Computed density and band gap across crystals that contain oxygen

We report the density and band gap of 10 crystals that contain oxygen. The values were obtained from PW91 calculations in VASP. The column for mean atomic mass is derived from the formula, not from the calculations.

| crystal | density (g/cm³) | band gap (eV) | mean atomic mass (u) |
|---|---|---|---|
| NaO2 (rutile) | 2.2 | 0.000 | 18.33 |
| KNaO (half-Heusler) | 2.3 | 1.733 | 26.03 |
| KAgO (half-Heusler) | 4.7 | 0.000 | 54.32 |
| MnCr2O4 (spinel) | 4.8 | 0.536 | 31.85 |
| InCuO2 (R-3m) | 6.1 | 0.268 | 52.59 |
| RuO2 (rutile) | 6.9 | 0.000 | 44.36 |
| ZrTiPb2O6 (Pmm2) | 7.6 | 2.328 | 64.95 |
| LaLuO3 (I4/mcm) | 8.2 | 3.032 | 72.38 |
| LuTaO4 (P-4m2) | 10.3 | 2.442 | 69.99 |
| HfO2 (P4_2/nmc) | 10.4 | 4.668 | 70.16 |

Across the table, the density spans from 2.2 g/cm³ for NaO2 up to 10.4 g/cm³ for HfO2. The mean atomic mass mostly increases with the density, so a higher density usually means a higher mean atomic mass.

A departure from this pattern appears for RuO2 and KAgO. The density is higher for RuO2 (6.9 g/cm³) than for KAgO (4.7 g/cm³), yet the mean atomic mass is lower for RuO2 (44.36 u) than for KAgO (54.32 u). For KAgO, the volume per atom is 19.10 Å³. For RuO2, it is 10.65 Å³. This difference explains why KAgO is the less dense crystal although its atoms are heavier. Density is the mean atomic mass divided by the volume per atom.